**Films with (010) faces that contain indium: work function and density of states near the Fermi level**

This table gives the work function and density of states near the Fermi level of 9 films with (010) faces that contain indium as calculated with PBEsol in VASP.

| crystal | crystal structure | film | work function (eV) | DOS within 0.2 eV of the Fermi level (states/eV per atom) |
|---|---|---|---|---|
| HfIn(010) | Pnma | 8.2 Å | 4.29 | 1.1 |
| InCd3(010) | Immm | 11.1 Å | 3.83 | 0.3 |
| InCoAuBi(010) | Pmn2_1 | 7.1 Å | 4.24 | 0.9 |
| InPt4Sb(010) | C2/m | 5.9 Å | 4.87 | 0.6 |
| In2Sn(010) | C2/m | 6.7 Å | 4.05 | 0.5 |
| MgIn2(010) | C2/m | 8.7 Å | 3.99 | 0.5 |
| In5Sn(010) | C2/m | 6.8 Å | 4.08 | 0.5 |
| MgIn2Sb(010) | Cm | 4.1 Å | 4.34 | 0.5 |
| AlInBSb3(010) | Cm | 6.2 Å | 4.76 | 0.2 |

Sorting by density of states near the Fermi level does not put the work function values into any recognisable order. The largest work function in this set belongs to InPt4Sb(010) (4.87 eV) and the smallest to InCd3(010) (3.83 eV).